## Calculated volume per atom and density of elemental crystals

The table lists the volume per atom and density of 7 elemental crystals, as calculated with MS-B86bl in VASP.

```
crystal  structure  volume per atom (Å³)  density (g/cm³)
Cu             fcc                  11.4              9.3
Cu        P6_3/mmc                  11.5              9.2
Pt             fcc                  14.9             21.7
Ag             fcc                  17.2             10.4
Ti             hcp                  17.4              4.6
Ta             bcc                  17.7             16.9
Nb             hcp                  18.4              8.4
```

Of all entries, Pt has the highest density, at 21.7 g/cm³, while Ti has the lowest, at 4.6 g/cm³. Across these crystals, the density gives no clear indication of the volume per atom. Density equals the mean atomic mass divided by the volume per atom. A factor of 1.6605 is applied to convert from u per Å³ to g/cm³.